### Properties of point defects in crystals that contain selenium: outward shift of the neighbours and maximum shift of a host atom

This table collects calculated outward shift of the neighbours and maximum shift of a host atom for 14 point defects in crystals that contain selenium. All values come from MACE-MPA-0 calculations carried out in MACE.

```json
[
  {"crystal": "Mg2BeSeS2", "crystal structure": "P3m1", "defect": "Mg-on-Be antisite, cell of 24 atoms", "mean outward shift of neighbours (Å)": 0.21, "max. shift of a host atom (Å)": 0.24},
  {"crystal": "LaPd3Se4", "crystal structure": "Pm-3n", "defect": "Pd-on-Se antisite, cell of 32 atoms", "mean outward shift of neighbours (Å)": 0.13, "max. shift of a host atom (Å)": 0.13},
  {"crystal": "Ge2SnTe2Se", "crystal structure": "Cm", "defect": "Te-on-Ge antisite (site 2 of 2), cell of 24 atoms", "mean outward shift of neighbours (Å)": 0.11, "max. shift of a host atom (Å)": 0.23},
  {"crystal": "Mg6Te2SeS3", "crystal structure": "Pmm2", "defect": "Mg vacancy (site 2 of 6), cell of 23 atoms", "mean outward shift of neighbours (Å)": 0.09, "max. shift of a host atom (Å)": 0.19},
  {"crystal": "Zn3BeSeS3", "crystal structure": "P3m1", "defect": "Se-on-S antisite (site 2 of 3), cell of 32 atoms", "mean outward shift of neighbours (Å)": 0.08, "max. shift of a host atom (Å)": 0.10},
  {"crystal": "Ga2SeS", "crystal structure": "–", "defect": "S-on-Se antisite, sheet, cell of 48 atoms", "mean outward shift of neighbours (Å)": 0.03, "max. shift of a host atom (Å)": 0.10},
  {"crystal": "Cd3Te2Se", "crystal structure": "P6_3mc", "defect": "Se vacancy, cell of 35 atoms", "mean outward shift of neighbours (Å)": 0.03, "max. shift of a host atom (Å)": 0.94},
  {"crystal": "Pb5Se3S2", "crystal structure": "C2/m", "defect": "Se vacancy (site 2 of 2), cell of 29 atoms", "mean outward shift of neighbours (Å)": 0.01, "max. shift of a host atom (Å)": 0.21},
  {"crystal": "Mg2Cd2TeSe3", "crystal structure": "P3m1", "defect": "Mg vacancy (next to 4 Se), cell of 31 atoms", "mean outward shift of neighbours (Å)": 0.00, "max. shift of a host atom (Å)": 0.11},
  {"crystal": "TaCu3Se4", "crystal structure": "P-43m", "defect": "Cu-on-Ta antisite, cell of 32 atoms", "mean outward shift of neighbours (Å)": -0.02, "max. shift of a host atom (Å)": 0.04},
  {"crystal": "Mg4TeSe3", "crystal structure": "P-43m", "defect": "Mg vacancy, cell of 31 atoms", "mean outward shift of neighbours (Å)": -0.09, "max. shift of a host atom (Å)": 0.33},
  {"crystal": "Cd4SeS3", "crystal structure": "P3m1", "defect": "Cd vacancy (site 1 of 4), cell of 31 atoms", "mean outward shift of neighbours (Å)": -0.14, "max. shift of a host atom (Å)": 0.20},
  {"crystal": "ZnCd3Se4", "crystal structure": "P-43m", "defect": "Zn-on-Cd antisite, cell of 32 atoms", "mean outward shift of neighbours (Å)": -0.16, "max. shift of a host atom (Å)": 0.16},
  {"crystal": "Zn5Cd3Se4S4", "crystal structure": "Cm", "defect": "Cd vacancy (site 3 of 3), cell of 31 atoms", "mean outward shift of neighbours (Å)": -0.20, "max. shift of a host atom (Å)": 0.30}
]
```

No crystal in the table exceeds the maximum shift of a host atom of the Se vacancy in Cd3Te2Se, which is 0.94 Å, and none falls below that of the Cu-on-Ta antisite in TaCu3Se4, which is 0.04 Å. Within this set, knowing the maximum shift of a host atom of a crystal says little about its outward shift of the neighbours. Splitting the table gives a mean maximum shift of a host atom of 0.36 Å for the 5 crystals that contain tellurium and of 0.16 Å for all others.